Point defects in crystals that contain silicon: calculated distance to the site's neighbours and substitution energy

In this example we consider 15 point defects in crystals that contain silicon. For each of them the distance to the site's neighbours and substitution energy were calculated at the PET-MAD-S 1.6 level using UPET, and the results are collected in the following table.

<table>
<tr><th>crystal</th><th>crystal structure</th><th>defect</th><th>mean distance to neighbours (Å)</th><th>substitution energy (eV)</th></tr>
<tr><td>SiC</td><td>P6_3mc</td><td>P-doped, cell of 32 atoms</td><td>1.828</td><td>0.837</td></tr>
<tr><td>Si2Ge</td><td>P3m1</td><td>B-doped, cell of 54 atoms</td><td>2.092</td><td>0.468</td></tr>
<tr><td>Si2GeSn</td><td>P3m1</td><td>C-doped, cell of 32 atoms</td><td>2.183</td><td>1.392</td></tr>
<tr><td>Si2GeC</td><td>R3m</td><td>Ga-doped, cell of 28 atoms</td><td>2.200</td><td>-0.971</td></tr>
<tr><td>ZnSiBiAs</td><td>R3m</td><td>P-doped, cell of 28 atoms</td><td>2.343</td><td>-0.121</td></tr>
<tr><td>Si7Sn</td><td>P-43m</td><td>P-doped, cell of 32 atoms</td><td>2.363</td><td>0.140</td></tr>
<tr><td>Sr3LaSi8</td><td>R32</td><td>Ga-doped, cell of 24 atoms</td><td>2.430</td><td>-0.316</td></tr>
<tr><td>Si3Ge4</td><td>R3m</td><td>Sn-doped, cell of 42 atoms</td><td>2.565</td><td>0.453</td></tr>
<tr><td>CoPtSi2</td><td>Pmn2_1</td><td>Pd-doped, cell of 32 atoms</td><td>2.577</td><td>0.503</td></tr>
<tr><td>WMoSi3Ge</td><td>P4mm</td><td>Ga-doped, cell of 24 atoms</td><td>2.672</td><td>0.308</td></tr>
<tr><td>HfSiTe</td><td>–</td><td>Se-doped, sheet, cell of 24 atoms</td><td>2.764</td><td>-0.885</td></tr>
<tr><td>Li2CdSiGe2</td><td>R3m</td><td>Pb-doped, cell of 24 atoms</td><td>3.098</td><td>2.205</td></tr>
<tr><td>La2CuSi3</td><td>P-6m2</td><td>Ba-doped, cell of 24 atoms</td><td>3.317</td><td>1.163</td></tr>
<tr><td>SrPt2Si</td><td>P6_222</td><td>Ca-doped, cell of 36 atoms</td><td>3.501</td><td>-0.044</td></tr>
<tr><td>Ba2SrSi6</td><td>P-1</td><td>K-doped, cell of 36 atoms</td><td>3.702</td><td>1.070</td></tr>
</table>

The substitution energy does not follow the distance to the site's neighbours in any clear way here. Of the crystals in the table, K-doped Ba2SrSi6 has the largest distance to the site's neighbours, 3.702 Å, and P-doped SiC has the smallest, 1.828 Å. Of the crystals in the table, 3 contain strontium. Their mean distance to the site's neighbours is 3.211 Å, whereas the remaining crystals have a mean of 2.500 Å. For C-doped Si2GeSn the distance to the site's neighbours is 2.183 Å and for Ga-doped Si2GeC it is 2.200 Å, almost the same value. The substitution energy, on the other hand, is 1.392 eV for C-doped Si2GeSn and -0.971 eV for Ga-doped Si2GeC. All defects in this section are neutral. Their energies are given for atoms exchanged with the pure elements.